## Computed maximum gap near the Fermi level, defect formation energy and maximum shift of a host atom for titanium interstitials in crystals that contain oxygen

The table gives the maximum gap near the Fermi level, defect formation energy and maximum shift of a host atom calculated for 7 titanium interstitials in crystals that contain oxygen. The calculations were performed with the unnamed plane-wave code at the PBEsol level.

\begin{tabular}{lrrrrr}
\hline
crystal & crystal structure & defect & max. gap near the Fermi level (eV) & defect formation energy (eV) & max. shift of a host atom (Å) \\
\hline
PbTiO3 & P4mm & Ti interstitial, cell of 31 atoms & 1.58 & 1.4 & 0.87 \\
Zr2HfTiO8 & C222 & Ti interstitial, cell of 37 atoms & 2.98 & 1.0 & 0.59 \\
Cd2SnO4 & Pbam & Ti interstitial, cell of 29 atoms & 0.44 & 1.0 & 0.86 \\
ZrTi3O8 & Pm & Ti interstitial, cell of 25 atoms & 2.75 & 0.4 & 0.30 \\
ZrTiO4 & Pmc2\_1 & Ti interstitial, cell of 25 atoms & 2.87 & 0.3 & 0.31 \\
Ti3Ag2P6TeO24 & R3 & Ti interstitial, cell of 37 atoms & 2.12 & 0.2 & 0.84 \\
HfTi3O8 & C222 & Ti interstitial, cell of 37 atoms & 2.46 & -0.9 & 0.51 \\
\hline
\end{tabular}

On the whole, crystals with a larger maximum gap near the Fermi level are found to have a smaller maximum shift of a host atom. Contrary to this tendency, the Ti interstitial in Zr2HfTiO8 has a larger maximum gap near the Fermi level than the Ti interstitial in ZrTi3O8 (2.98 eV against 2.75 eV), while its maximum shift of a host atom is larger (0.59 Å against 0.30 Å). The largest maximum shift of a host atom in the table is found for the Ti interstitial in PbTiO3 (0.87 Å), and the smallest for the Ti interstitial in ZrTi3O8 (0.30 Å). The defects are considered in the neutral state, with energies given for exchange of atoms with the pure elements.